We calculated the density and volume per atom of 7 crystals of space group P2/m that contain ruthenium with PBE in Quantum ESPRESSO 7.5. The table collects the results.

```
crystal     density (g/cm³)  volume per atom (Å³)
Ta3Nb2Ru5             12.83                  16.0
CoIr2RuSi8             7.19                  14.8
IrRu3O8                8.05                  10.7
Ru5Si2Ge               9.80                  13.4
NiPtRu2               13.91                  13.6
TiRuW2O8               8.03                  11.1
Al2RhRu                7.93                  13.5
```

Among these crystals, NiPtRu2 has the highest density, at 13.91 g/cm³, and CoIr2RuSi8 the lowest density, at 7.19 g/cm³. No clear relation between volume per atom and density appears in these data.

The density follows as mean atomic mass over volume per atom, where mass in u divided by volume in Å³, times 1.6605, yields g/cm³. The volume per atom of NiPtRu2 (13.6 Å³) is close to that of Al2RhRu (13.5 Å³), whereas their density differs clearly, at 13.91 g/cm³ and 7.93 g/cm³. Volumes from PBE are typically slightly larger than measured ones, which makes the densities slightly too low.